For 6 point defects in crystals that contain gallium, we calculated the defect formation energy and outward shift of the neighbours with LDA, running GPAW. Here is what came out.

| crystal | crystal structure | defect | defect formation energy (eV) | mean outward shift of neighbours (Å) |
|---|---|---|---|---|
| Al2GaAs3 | P3m1 | As vacancy (next to 4 Al), cell of 23 atoms | 3.76 | -0.22 |
| GaIn3As4 | P-43m | In vacancy, cell of 31 atoms | 3.26 | -0.39 |
| Ga5In3As8 | Amm2 | In-on-As antisite (site 1 of 5), cell of 32 atoms | 1.99 | 0.10 |
| Al2Ga4As3P3 | P3m1 | P-on-Al antisite (next to 4 P), cell of 36 atoms | 2.78 | 0.01 |
| KGa3 | I-4m2 | K vacancy (16-fold site), cell of 23 atoms | 1.01 | -0.07 |
| Ga3Ru | P4_2/mnm | Ru vacancy, cell of 31 atoms | 3.15 | -0.09 |

None of the other crystals reaches the defect formation energy of the As vacancy in Al2GaAs3, which is 3.76 eV, and none goes below that of the K vacancy in KGa3, which is 1.01 eV. Where the outward shift of the neighbours is larger, the defect formation energy is usually lower. Compare the As vacancy in Al2GaAs3 with the In vacancy in GaIn3As4. The outward shift of the neighbours is larger for the As vacancy in Al2GaAs3 (-0.22 Å against -0.39 Å), but the defect formation energy of the As vacancy in Al2GaAs3 is higher (3.76 eV against 3.26 eV).

The defect energies are for neutral defects, with atoms exchanged with the pure elements.